## Calculated density, volume per atom, density of states near the Fermi level and Fermi velocity of crystals of space group I4mm that contain platinum

In the table that follows, 7 crystals of space group I4mm that contain platinum are listed together with their density, volume per atom, density of states near the Fermi level and Fermi velocity, as calculated with PBEsol in VASP 6.6.1.

| crystal | density (g/cm³) | volume per atom (Å³) | DOS within 0.2 eV of the Fermi level (states/eV per atom) | mean Fermi velocity (×10⁵ m/s) |
|---|---|---|---|---|
| CoNiPt | 14.3 | 12.1 | 1.1 | 3.2 |
| FeCoPt | 13.8 | 12.4 | 1.1 | 2.9 |
| AlNiPt | 12.1 | 12.8 | 0.4 | 5.2 |
| AlCuPt | 11.8 | 13.4 | 0.4 | 8.4 |
| PtMoSi | 12.5 | 14.1 | 0.9 | 3.9 |
| YZnPt | 10.4 | 18.6 | 0.4 | 5.3 |
| YCdPt | 10.7 | 20.4 | 0.4 | 5.7 |

The density tends to be higher where the density of states near the Fermi level is higher.